**Calculated ionisation energy and minimum direct gap for films with (010) faces**

The table lists the ionisation energy and minimum direct gap of 10 films with (010) faces, calculated with PBEsol in the unnamed plane-wave code.

| crystal | crystal structure | film | ionisation energy (eV) | minimum direct gap (eV) |
|---|---|---|---|---|
| NbGaO4(010) | P2/c | 11.1 Å | 7.4 | 2.682 |
| SnO2(010) | Pbca | 4.8 Å | 8.3 | 2.434 |
| Mg2CdSe3(010) | Cc | 19.0 Å | 6.2 | 2.001 |
| AlGaAsP(010) | Cm | 11.8 Å | 5.3 | 1.501 |
| Al4GaAs5(010) | Cm | 8.0 Å | 5.3 | 1.281 |
| GeSn4Te2S3(010) | R3m | 4.2 Å | 4.8 | 1.157 |
| PbO2(010) | Pbcn | 5.9 Å | 7.4 | 0.565 |
| AlGa2In3As3P3(010) | Cm | 6.1 Å | 5.3 | 0.502 |
| AlIn2Cu3O6(010) | C2/m | 14.2 Å | 4.2 | 0.371 |
| MgZnO2(010) | C2/m | 4.5 Å | 4.5 | 0.238 |

Crystals with a higher ionisation energy tend to have a larger minimum direct gap. Compare PbO2(010) (ionisation energy 7.4 eV, minimum direct gap 0.565 eV) with AlGaAsP(010) (ionisation energy 5.3 eV, minimum direct gap 1.501 eV). The ionisation energy is higher for PbO2(010), but the minimum direct gap is smaller, contrary to the tendency.

SnO2(010) has the highest ionisation energy in the table (8.3 eV). The lowest ionisation energy is found for AlIn2Cu3O6(010) (4.2 eV). Averaged over the 4 crystals that contain aluminium, the ionisation energy is 5.0 eV, compared with 6.4 eV for the rest.